Take 12 films that contain silicon. Their work function and density of states near the Fermi level, as listed below, were obtained from WC calculations in SIESTA. One point on the geometry. The structures come from an earlier relaxation with PBEsol.

```
crystal	crystal structure	film	work function (eV)	DOS within 0.2 eV of the Fermi level (states/eV per atom)
YAlSi(110)	Cmcm	7.4 Å	3.624	0.577
Ta3Ga2Si3Ge(001)	–	13 Å, Ga at the surface	3.927	0.440
Pt2SiGe(010)	Pmc2_1	6.0 Å	4.769	0.557
CoCuSi2(010)	Pmc2_1	11.3 Å	3.891	0.481
ZrTiSi4(110)	F222	8.5 Å	3.722	0.603
Si3C(11-20)	R3m	8.3 Å	4.594	0.289
VCoSi(100)	Pnma	8.9 Å	4.698	0.800
Ni2Pd3PtSi3(010)	Amm2	21.1 Å	4.608	0.258
TiVSi4(110)	F222	6.1 Å	4.071	0.813
NiPdSi2(010)	Pmn2_1	10.7 Å	4.715	0.323
ZrPtSi2(100)	Pmn2_1	8.1 Å	4.033	0.376
YSi2(11-20)	P6/mmm	6.1 Å	3.889	0.376
```

In the table, TiVSi4(110) has the highest density of states near the Fermi level. That value is 0.813 states/eV per atom. At the other end sits Ni2Pd3PtSi3(010), with 0.258 states/eV per atom. Now compare the density of states near the Fermi level with the work function. In this table there is no clear relation between them.